# On the density of states near the Fermi level and change in volume per atom of point defects in crystals that contain carbon

Calculations with r2SCAN in the unnamed plane-wave code gave the density of states near the Fermi level and change in volume per atom listed here for 17 point defects in crystals that contain carbon.

| crystal | crystal structure | defect | DOS within 0.4 eV of the Fermi level (states/eV per atom) | change in volume (%) |
|---|---|---|---|---|
| Ti2GaC | P6_3/mmc | 25% Si | 0.510 | 4.729 |
| Si2Ge9C | P3m1 | Bi-doped, cell of 36 atoms | 0.126 | 2.668 |
| Hf3NbC4 | R-3m | P-doped, cell of 32 atoms | 0.207 | 2.640 |
| MoSiC2 | P6_3mc | Sb-doped, cell of 32 atoms | 0.443 | 2.545 |
| B13C2 | R-3m | Ga-doped, cell of 60 atoms | 0.167 | 2.211 |
| Nb4CN | P2_1/m | 12.5% Hf | 0.387 | 1.567 |
| SnGeSiC | Pm | 16.7% B | 0.076 | 1.033 |
| Zr4CN3 | Pmmm | B-doped, cell of 32 atoms | 0.292 | 0.728 |
| TiTa3C4 | Pmmm | Hf-doped, cell of 32 atoms | 0.281 | 0.686 |
| Ta4NbC4 | I4/m | B-doped, cell of 36 atoms | 0.339 | 0.570 |
| TiAl2W3C2 | P3m1 | Ta-doped, cell of 32 atoms | 0.427 | 0.414 |
| Ti3SiC2 | P6_3/mmc | As-doped, cell of 48 atoms | 0.312 | 0.162 |
| HfTa4C5 | R-3m | 5% N | 0.259 | −0.138 |
| HfNbW2C3 | R3m | Mo-doped, cell of 28 atoms | 0.306 | −0.888 |
| Zr3C2 | R-3c | 25% N | 0.597 | −1.722 |
| Hf2Ti4C3N3 | Cm | 25% Fe | 0.290 | −2.393 |
| GeSn2C | Cm | B-doped, cell of 36 atoms | 0.094 | −3.814 |

Ti2GaC with 25% Si had the largest change in volume per atom, 4.729 %, and B-doped GeSn2C the smallest, −3.814 %. Across the table, the density of states near the Fermi level gave no clear indication of the change in volume per atom.